### Tabulated minimum direct gap and ionisation energy for films with (010) faces

The minimum direct gap and ionisation energy of 12 films with (010) faces were calculated with revPBE by means of GPAW. The values are reported in the table below. The structures used here had previously been relaxed with PBEsol.

| crystal | crystal structure | film | minimum direct gap (eV) | ionisation energy (eV) |
|---|---|---|---|---|
| TiGeO4(010) | Cmmm | 12.9 Å | 1.4 | 7.618 |
| Al2SiGeO7(010) | Cm | 11.8 Å | 3.2 | 6.966 |
| Si2GeN4(010) | P2_1/m | 7.4 Å | 1.1 | 5.701 |
| Li2AgCl3(010) | Immm | 7.9 Å | 3.3 | 5.590 |
| Al3Ga2AsP4(010) | Cm | 7.8 Å | 1.6 | 5.369 |
| Al3As2P(010) | Cc | 6.0 Å | 0.2 | 5.272 |
| Ga2InP3(010) | Imm2 | 11.8 Å | 1.6 | 5.239 |
| AlGa3As2P2(010) | Cm | 7.9 Å | 1.6 | 5.194 |
| Ga5As3P2(010) | Cm | 3.9 Å | 1.9 | 5.152 |
| Al3SbAsP(010) | Cm | 6.1 Å | 0.3 | 5.065 |
| Ge3Sn3Te3SeS2(010) | Cm | 18.6 Å | 0.6 | 4.326 |
| HfO2(010) | P2_1/c | 5.2 Å | 1.9 | 3.643 |

The ionisation energy ranges from 3.643 eV for HfO2(010) to 7.618 eV for TiGeO4(010). When the entries are compared, no systematic connection is found between the minimum direct gap and the ionisation energy.